Table: band gap and shear modulus for crystals that contain tellurium

Below are 12 crystals that contain tellurium with their band gap and shear modulus. The values were calculated with PBEsol, using VASP.

| crystal | band gap (eV) | shear modulus (GPa) |
|---|---|---|
| Cd4Te3Se (Pmm2) | 0.470 | 14 |
| Cd2HgTe2Se (I-4m2) | 0.000 | 14 |
| Mg2HgTe2Se (I-4m2) | 0.738 | 13 |
| Sn4Te3Se (P4/mmm) | 0.000 | 30 |
| Pb5TeSe4 (R-3m) | 0.276 | 30 |
| Na2YTe2F (Cmmm) | 0.843 | 20 |
| BaTiTe3 (P3m1) | 0.230 | 16 |
| Zn4Te3Se (P3m1) | 0.609 | 24 |
| ZrTe (WC type) | 0.000 | 63 |
| MnTe (I-4m2) | 1.014 | 9 |
| RbKTe (half-Heusler) | 2.010 | 6 |
| AgSbTe2 (R-3m) | 0.000 | 22 |

There is a tendency for the band gap to be smaller in crystals whose shear modulus is higher. Not every pair follows the tendency. Zn4Te3Se has a higher shear modulus than Cd2HgTe2Se (24 GPa against 14 GPa), yet its band gap of 0.609 eV is larger than the 0.000 eV of Cd2HgTe2Se. Pb5TeSe4 and AgSbTe2 do not fit the tendency either. With 30 GPa, the shear modulus of Pb5TeSe4 is higher than the 22 GPa of AgSbTe2, but the band gap of Pb5TeSe4 is larger, at 0.276 eV against 0.000 eV. Measured band gaps are usually larger than those calculated with PBEsol.